### Crystals that contain vanadium: calculated elastic constant C11, longitudinal speed of sound and formation energy

The table below lists elastic constant C11, longitudinal speed of sound and formation energy for 11 crystals that contain vanadium. All values were calculated with PBEsol in the unnamed code.

```
crystal,structure,C11 (GPa),longitudinal speed of sound (km/s),formation energy (eV/atom)
V2CrFe,Heusler,508,7.388,-0.200
TaNb2VC4,I-4m2,711,8.152,-0.580
TiVMo2N4,P3m1,611,9.244,-1.026
Ta6V7,R-3m,283,4.874,-0.075
V3Mo5,Im-3m,447,6.462,-0.117
Ti2VCN2,I4/mmm,599,10.072,-1.443
TaVN2,P-6,537,7.309,-1.264
TaV2N3,R32,641,8.419,-1.335
TaVAl6,P4/mmm,250,7.126,-0.299
V7Ni,I4/mmm,293,6.565,-0.070
Ba2VInO6,P4/mmm,260,6.131,-2.435
```

Crystals with a higher elastic constant C11 tend to have a higher longitudinal speed of sound as well. An exception appears for TaNb2VC4 and Ti2VCN2, where TaNb2VC4 has the higher elastic constant C11 (711 GPa against 599 GPa) but a lower longitudinal speed of sound (8.152 km/s against 10.072 km/s). In this set, the longitudinal speed of sound spans 4.874 km/s (Ta6V7) to 10.072 km/s (Ti2VCN2).